The table lists the gap between filled and empty levels and maximum atomic spin moment of 8 point defects in crystals that contain aluminium, calculated with HSE06 in the unnamed code. The geometries used here come from an earlier relaxation with PBE.

```
crystal      crystal structure                                      defect  gap between filled and empty levels (eV)  max. spin moment of an atom (μB)
AlGaIn2O6                P-6m2                  Zn-doped, cell of 30 atoms                                      0.00                             0.121
AlGaIn4N6                   Cm            N interstitial, cell of 37 atoms                                      0.49                             0.271
Zn2Al3InO8                  Cm                  Au-doped, cell of 28 atoms                                      1.51                             0.309
Al2S3                       Cc                   N-doped, cell of 30 atoms                                      1.86                             0.567
TaAlN2O                     Cc                Al vacancy, cell of 39 atoms                                      0.50                             0.584
Ba2TaAlO6               P4/mmm                Ta vacancy, cell of 39 atoms                                      0.00                             0.607
Al2Ga3In3N8                 Cm  In vacancy (site 3 of 3), cell of 31 atoms                                      1.14                             0.631
AlFe2BiO6                   R3                  Ti-doped, cell of 40 atoms                                      0.22                             3.958
```

Averaged over the 5 crystals that contain oxygen, the gap between filled and empty levels is 0.45 eV, compared with 1.16 eV for the remaining entries. No consistent trend connects the gap between filled and empty levels with the maximum atomic spin moment in this table.